The table below gives Young's modulus and effective electron mass for 15 crystals that contain zinc. All values were obtained from PBEsol calculations carried out in VASP.

| crystal | structure | Young's modulus (GPa) | electron mass (mₑ) |
|---|---|---|---|
| ZnCd2SeS2 | P3m1 | 55 | 0.099 |
| MgZn3Te4 | P-43m | 51 | 0.103 |
| Zn5TeSe2S2 | I-4m2 | 76 | 0.110 |
| ZnIn2Se3S | Cm | 53 | 0.122 |
| Mg2Zn2CdSe5 | I-4m2 | 51 | 0.124 |
| MgZn3Cd2O6 | P31m | 85 | 0.133 |
| MgZnSe2 | Pmn2_1 | 53 | 0.141 |
| MgZn2Cd3S6 | P3m1 | 56 | 0.159 |
| MgZn5O6 | R3 | 111 | 0.183 |
| SrZnAsF | P4/nmm | 84 | 0.222 |
| Mg2ZnCdO4 | R-3m | 198 | 0.251 |
| CaZn2P2 | P-3m1 | 120 | 0.322 |
| Mg4ZnO5 | Immm | 275 | 0.328 |
| MgZnSi2O6 | R3 | 263 | 0.380 |
| Zn3Be3TeSe3S2 | P31m | 96 | 0.449 |

The 5 crystals that contain oxygen have a mean Young's modulus of 186 GPa, the others one of 70 GPa. The Young's modulus and the effective electron mass broadly rise together: a higher Young's modulus usually goes with a larger effective electron mass.

Compared with Mg2Zn2CdSe5, ZnCd2SeS2 has a higher Young's modulus (55 GPa versus 51 GPa) but an effective electron mass that is smaller (0.099 mₑ versus 0.124 mₑ), contrary to the general tendency. Zn5TeSe2S2 and MgZnSe2 also depart from the trend. Although Zn5TeSe2S2 has the higher Young's modulus of the two, 76 GPa compared with 53 GPa, its effective electron mass is smaller, 0.110 mₑ against 0.141 mₑ.